Listed here are 13 crystals of space group Pmn2_1 with their bulk modulus, formation energy, volume per atom and Young's modulus. The values were calculated with PET-OMAD-S, using UPET 0.3.1.

```
crystal      bulk modulus (GPa)  formation energy (eV/atom)  volume per atom (Å³)  Young's modulus (GPa)
ScVB2                     175.8                      -0.641                10.618                  348.4
HfMoN                     232.6                      -0.993                13.201                  289.9
TaNb2VAs2P2               170.7                      -0.844                15.725                  237.9
ZrPdSi2                   150.8                      -0.744                15.390                  151.2
ScVGaAs                   117.5                      -0.530                16.083                  148.1
Ge3C                      100.5                       0.398                16.793                  147.3
InPd2P                    130.3                      -0.505                16.411                  107.3
Al2AsP                     75.3                      -0.497                21.620                   99.4
Si2Ge3Sn                   65.2                       0.048                23.476                   90.4
Si2Ge3Pb                   59.6                       0.152                24.207                   79.5
ZrPtGe2                   122.2                      -0.637                17.337                   56.7
CuAgAs2S2                  65.1                      -0.111                20.721                   47.9
LiCuBr2                    33.2                      -0.972                23.009                   20.9
```

The volume per atom ranges from 10.618 Å³ for ScVB2 to 24.207 Å³ for Si2Ge3Pb. There is a general tendency for the volume per atom to be smaller in crystals with a higher bulk modulus. One exception is HfMoN: its bulk modulus of 232.6 GPa is higher than the 175.8 GPa of ScVB2, but its volume per atom, 13.201 Å³, is larger than that of ScVB2, 10.618 Å³. Averaged over the 3 crystals that contain vanadium, the volume per atom is 14.142 Å³. The remaining crystals average 19.216 Å³.